Survey of formation energy and mean nearest-neighbour distance in crystals that contain zirconium

The table below lists the formation energy and mean nearest-neighbour distance of 16 crystals that contain zirconium, all calculated with r2SCAN in VASP.

<table>
<tr><th>crystal</th><th>formation energy (eV/atom)</th><th>mean nearest-neighbour distance (Å)</th></tr>
<tr><td>ZrHfTi2Si4Ge4 (P2)</td><td>-0.4432</td><td>2.6012</td></tr>
<tr><td>ZrTa3Si4 (Pm)</td><td>-0.5457</td><td>2.5199</td></tr>
<tr><td>ZrPt7Si8 (Pm)</td><td>-0.6464</td><td>2.4386</td></tr>
<tr><td>ZrTi3Si4 (Cmc2_1)</td><td>-0.8157</td><td>2.4954</td></tr>
<tr><td>Zr2Zn4SiGeN8 (P1)</td><td>-0.8694</td><td>1.8935</td></tr>
<tr><td>ZrHfC2 (P4/mmm)</td><td>-1.1213</td><td>2.3366</td></tr>
<tr><td>ZrSiS (P4/nmm)</td><td>-1.3644</td><td>2.6112</td></tr>
<tr><td>Zr3HfTi2N6 (Amm2)</td><td>-1.9453</td><td>2.1867</td></tr>
<tr><td>KLaZrSnO6 (I-4)</td><td>-2.9665</td><td>2.1762</td></tr>
<tr><td>SrZr2SnO6 (P4/mmm)</td><td>-3.0580</td><td>2.2437</td></tr>
<tr><td>BaZr2PbO6 (Cm)</td><td>-3.1986</td><td>2.1652</td></tr>
<tr><td>KSrZrNbO6 (P4/nmm)</td><td>-3.2078</td><td>2.1738</td></tr>
<tr><td>ZrHfV2O8 (P422)</td><td>-3.2220</td><td>1.8899</td></tr>
<tr><td>BaSrZrNbO6 (Pmmm)</td><td>-3.3660</td><td>2.2103</td></tr>
<tr><td>ZrHf5Si2O16 (I-4m2)</td><td>-3.6467</td><td>1.8921</td></tr>
<tr><td>Zr2HfO6 (I4/mmm)</td><td>-3.7791</td><td>2.1929</td></tr>
</table>

At the top of the range, the formation energy of ZrHfTi2Si4Ge4 is highest, at -0.4432 eV/atom. At the bottom sits Zr2HfO6, with -3.7791 eV/atom. As a rule, though not without exceptions, a crystal with a larger mean nearest-neighbour distance in this table also has a higher formation energy. An exception to this trend shows up with BaSrZrNbO6 and Zr2Zn4SiGeN8. Although BaSrZrNbO6 has the larger mean nearest-neighbour distance of the two (2.2103 Å against 1.8935 Å), its formation energy is lower, at -3.3660 eV/atom against -0.8694 eV/atom. ZrSiS does not follow the tendency either. Its mean nearest-neighbour distance of 2.6112 Å is larger than the 2.4386 Å of ZrPt7Si8, while its formation energy of -1.3644 eV/atom is lower than that of ZrPt7Si8, which is -0.6464 eV/atom.